Below are the band gaps of 6 crystals that contain arsenic. None of these numbers are measured. They come from PBEsol calculations done in ABINIT. For the structures themselves, a relaxation with PBE was done first, and these calculations start from it. Keep in mind that the average atomic mass is simply worked out from the formula and involves no calculation of the crystal.

```json
[
  {"crystal": "Al3AsP2", "structure": "P3m1", "band gap (eV)": 1.250, "mean atomic mass (u)": 36.30},
  {"crystal": "KAs4ClO6", "structure": "P6/mmm", "band gap (eV)": 2.995, "mean atomic mass (u)": 39.19},
  {"crystal": "Ga3AsP2", "structure": "P3m1", "band gap (eV)": 0.876, "mean atomic mass (u)": 57.67},
  {"crystal": "GaAlAs2", "structure": "R3m", "band gap (eV)": 0.592, "mean atomic mass (u)": 61.64},
  {"crystal": "In3AsP2", "structure": "P3m1", "band gap (eV)": 0.000, "mean atomic mass (u)": 80.22},
  {"crystal": "In2SbAs", "structure": "P3m1", "band gap (eV)": 0.000, "mean atomic mass (u)": 106.58}
]
```

On the whole, the band gap goes down as the mean atomic mass goes up: where the mean atomic mass is higher, the band gap is usually smaller. An example that does not fit is KAs4ClO6 against Al3AsP2: 39.19 u against 36.30 u in mean atomic mass, but 2.995 eV against 1.250 eV in band gap, so the band gap of KAs4ClO6 is larger.